## Computed distance to the site's neighbours and change in volume per atom for point defects in crystals that contain silicon

We calculate the distance to the site's neighbours and change in volume per atom of 13 point defects in crystals that contain silicon with PBEsol, using SIESTA 5.4.2, and collect the values in the table below.

| crystal | crystal structure | defect | mean distance to neighbours (Å) | change in volume (%) |
|---|---|---|---|---|
| BaSrSi4 | P2/m | Rb-doped, cell of 24 atoms | 3.262 | 0.8 |
| BaSi2 | CdI2 type | 16.7% Sc | 3.005 | -5.1 |
| Mg2Si | antifluorite | P-doped, cell of 24 atoms | 2.782 | -0.9 |
| WSi2 | P6_222 | 16.7% Sn | 2.724 | 8.0 |
| CoNi4Si10 | Immm | 10% In | 2.659 | 4.8 |
| PtSi | Pnma | 6.25% Al | 2.641 | 0.1 |
| Si2Ge3Sn7 | P3m1 | 14.3% Ga | 2.638 | -4.1 |
| Si2Ge3Sn | Cm | 8.33% Al | 2.498 | 0.4 |
| SiGe7 | P3m1 | 14.3% Ga | 2.476 | 0.0 |
| VCoSi | I-4m2 | Hf-doped, −1% biaxial strain in the (001) plane, cell of 24 atoms | 2.415 | 1.6 |
| Si3Bi2O9 | P6_3/m | S-doped, cell of 28 atoms | 2.133 | 5.3 |
| SiGe | P-3m1 | B-doped, −1.2% biaxial strain in the (0001) plane, cell of 32 atoms | 2.114 | -0.9 |
| SiC | P3m1 | 20% P | 1.852 | -1.6 |

We find no clear link between the change in volume per atom and the distance to the site's neighbours in this set. The distance to the site's neighbours ranges from 1.852 Å for SiC with 20% P to 3.262 Å for Rb-doped BaSrSi4.